## Calculated formation energy, volume per atom and band gap of crystals that contain potassium

For 13 crystals that contain potassium, the formation energy, volume per atom and band gap were calculated with r2SCAN+D3(BJ)-ATM in the unnamed plane-wave code, and the results are collected in the following table.

| crystal | structure | formation energy (eV/atom) | volume per atom (Å³) | band gap (eV) |
|---|---|---|---|---|
| K2La2Zr3SnO12 | I4mm | -3.252 | 13.8 | 3.743 |
| KNbO3 | R-3 | -2.766 | 15.0 | 4.433 |
| K2La2ZrSn3O12 | I4mm | -2.705 | 13.5 | 3.623 |
| KLiNb2O6 | R3 | -2.752 | 12.4 | 3.336 |
| K3Ta2NbS9 | P4/mmm | -1.247 | 22.5 | 0.000 |
| K2O | antifluorite | -1.224 | 21.1 | 2.317 |
| KNbO3 | cubic perovskite | -2.801 | 12.7 | 1.961 |
| K2TaBiO6 | Amm2 | -2.097 | 13.5 | 0.000 |
| K3Ta2NbSe9 | P4/mmm | -0.932 | 26.0 | 0.000 |
| K2NaAlF6 | Fm-3m | -3.503 | 13.1 | 8.276 |
| KLaZrSnO6 | I4/mmm | -2.985 | 13.6 | 4.435 |
| KLiTa2O6 | R3 | -2.901 | 12.2 | 3.505 |
| K2TaNbO6 | Fm-3m | -2.881 | 12.7 | 2.256 |

When the 5 crystals that contain tantalum are taken separately, their band gaps average 1.152 eV. The other crystals average 4.016 eV. In general, a higher formation energy is accompanied by a smaller band gap, although the relation is not strict. The tendency does not hold for K2La2ZrSn3O12 and K2TaNbO6. Here K2La2ZrSn3O12 has the higher formation energy (-2.705 eV/atom, against -2.881 eV/atom for K2TaNbO6), but its band gap, 3.623 eV, is larger than the 2.256 eV found for K2TaNbO6. Some of these crystals exist only on paper, and calculations of this kind do not show which of them can be made.